Crystals of space group Pm: bulk modulus and mean nearest-neighbour distance

The table lists bulk modulus and mean nearest-neighbour distance for 6 crystals of space group Pm. All values were calculated with SevenNet-l3i5 in SevenNet.

```
crystal        bulk modulus (GPa)  mean nearest-neighbour distance (Å)
Mg5Zn3Cd2Te10                  36                                2.758
Al5GaSbAs5                     61                                2.506
Si3Ge11Sn2                     58                                2.483
HfNbCo4Mo2Si4                 210                                2.392
Zn3AlGaO6                     161                                1.957
HfTiV2O8                       99                                1.848
```

Of all entries, Mg5Zn3Cd2Te10 has the largest mean nearest-neighbour distance (2.758 Å) and HfTiV2O8 the smallest (1.848 Å). As a rule, the entries with a larger mean nearest-neighbour distance are those with a lower bulk modulus. Compare HfNbCo4Mo2Si4 with HfTiV2O8. HfNbCo4Mo2Si4 has the larger mean nearest-neighbour distance, 2.392 Å against 1.848 Å, and still its bulk modulus of 210 GPa is higher than the 99 GPa of HfTiV2O8. Not every crystal listed is known to be makeable. Calculations of this kind cannot decide that, and some exist only on paper.